**Maximum shift of a host atom, defect formation energy and density of states near the Fermi level for antimony vacancies**

The maximum shift of a host atom, defect formation energy and density of states near the Fermi level below were calculated for 10 antimony vacancies with PBE, using VASP.

| crystal | crystal structure | defect | max. shift of a host atom (Å) | defect formation energy (eV) | DOS within 0.4 eV of the Fermi level (states/eV per atom) |
|---|---|---|---|---|---|
| La4Sb3 | I-43d | Sb vacancy, cell of 27 atoms | 0.09 | 1.0 | 1.06 |
| Hf2CuSb3 | P-4m2 | Sb vacancy (5-fold site), cell of 23 atoms | 0.16 | 2.6 | 0.60 |
| PdPtBiSb | P3m1 | Sb vacancy, cell of 35 atoms | 0.28 | 1.5 | 0.52 |
| Pd2BiSb | P-6m2 | Sb vacancy, cell of 31 atoms | 0.17 | 1.6 | 0.51 |
| PtSb | NiAs type | Sb vacancy, cell of 31 atoms | 0.12 | 1.6 | 0.51 |
| NiSb2 | Pnnm | Sb vacancy, cell of 23 atoms | 0.19 | 1.4 | 0.50 |
| BaHfBiSb | R3m | Sb vacancy, cell of 27 atoms | 0.39 | 2.8 | 0.41 |
| Sb | R-3m | Sb vacancy, cell of 31 atoms | 0.15 | 1.4 | 0.33 |
| LaSb | rock salt | Sb vacancy, cell of 31 atoms | 0.08 | 0.5 | 0.33 |
| Ga4Sb3P | P-43m | Sb vacancy, cell of 31 atoms | 0.84 | 2.4 | 0.17 |

The largest maximum shift of a host atom belongs to the Sb vacancy in Ga4Sb3P (0.84 Å), the smallest to the Sb vacancy in LaSb (0.08 Å). A larger maximum shift of a host atom tends to go with a higher defect formation energy. Compare the Sb vacancy in PdPtBiSb with the Sb vacancy in Hf2CuSb3. With 0.28 Å, the Sb vacancy in PdPtBiSb has the larger maximum shift of a host atom (against 0.16 Å), yet its defect formation energy of 1.5 eV is lower than the 2.6 eV of the Sb vacancy in Hf2CuSb3. Another exception: the Sb vacancy in NiSb2 has a larger maximum shift of a host atom than the Sb vacancy in PtSb (0.19 Å against 0.12 Å) and still a lower defect formation energy (1.4 eV against 1.6 eV). The defects are neutral. Their energies are for atoms exchanged with the pure elements.